### Calculated distance to the site's neighbours and maximum gap near the Fermi level for point defects in crystals that contain oxygen

For 9 point defects in crystals that contain oxygen, we calculated the distance to the site's neighbours and maximum gap near the Fermi level with PBE in VASP, and the results are listed in the table.

| crystal | crystal structure | defect | mean distance to neighbours (Å) | max. gap near the Fermi level (eV) |
|---|---|---|---|---|
| SrCu2O2 | I4_1/amd | 12.5% N | 1.812 | 1.542 |
| WMoO6 | P4mm | Ta-doped, −1.5% biaxial strain in the (001) plane, cell of 32 atoms | 1.925 | 0.480 |
| BaZrO3 | R-3m | 14.3% Bi, −2% biaxial strain in the (111) plane | 2.198 | 1.629 |
| SnSiO4 | I4_1/amd | 16.7% Ta | 2.136 | 1.995 |
| MgZnSi2O6 | R3 | 25% Ga | 1.971 | 3.793 |
| AlInCdO4 | Imma | P-doped, cell of 28 atoms | 2.432 | 0.327 |
| Ba2SrO3 | P-3m1 | 25% La | 2.533 | 2.048 |
| Mg5ZnO6 | P2/m | 8.33% N | 2.136 | 2.684 |
| ScCuSO | Pmm2 | 12.5% Zn | 2.167 | 0.280 |

Of all the crystals listed, MgZnSi2O6 with 25% Ga has the largest maximum gap near the Fermi level (3.793 eV) and ScCuSO with 12.5% Zn the smallest (0.280 eV). For this set of crystals, maximum gap near the Fermi level and distance to the site's neighbours appear to be unrelated.